Crystals that contain indium: volume per atom and effective hole mass

Below you'll find 9 crystals that contain indium with their volume per atom and effective hole mass. These are calculated values. The method was PBEsol, run in VASP. The mean atomic mass was not calculated. It is read off from the formula of each crystal.

```
crystal        structure  mean atomic mass (u)  volume per atom (Å³)  hole mass (mₑ)
YScAlInN4           Pmm2                  41.5                  11.6            0.59
Al2Ga3InAs4P2         Pm                  61.6                  22.7            0.14
ScInO3              C2/m                  41.6                  12.6            2.67
Al5InAs2P4            Cm                  43.6                  22.0            0.35
YScIn2O6              R3                  45.9                  12.8            1.52
Al2GaIn2As5           Cm                  72.8                  24.8            0.10
Y2Al3InN6           C2/m                  38.1                  11.0            0.48
Al3GaInAs2P3          Pm                  50.8                  22.3            0.28
AlGa3In4P8          P3m1                  59.0                  22.7            0.24
```

Crystals with a higher mean atomic mass mostly have a larger volume per atom as well. It is a tendency, not a strict rule. YScIn2O6 and Al5InAs2P4 go against this. YScIn2O6 has the higher mean atomic mass, 45.9 u against 43.6 u. Yet its volume per atom is smaller, 12.8 Å³ against 22.0 Å³. The mean volume per atom is 11.8 Å³ for the 3 crystals that contain yttrium. It is 21.2 Å³ for all others. Al2GaIn2As5 has the largest volume per atom in the table, at 24.8 Å³. Y2Al3InN6 has the smallest, at 11.0 Å³.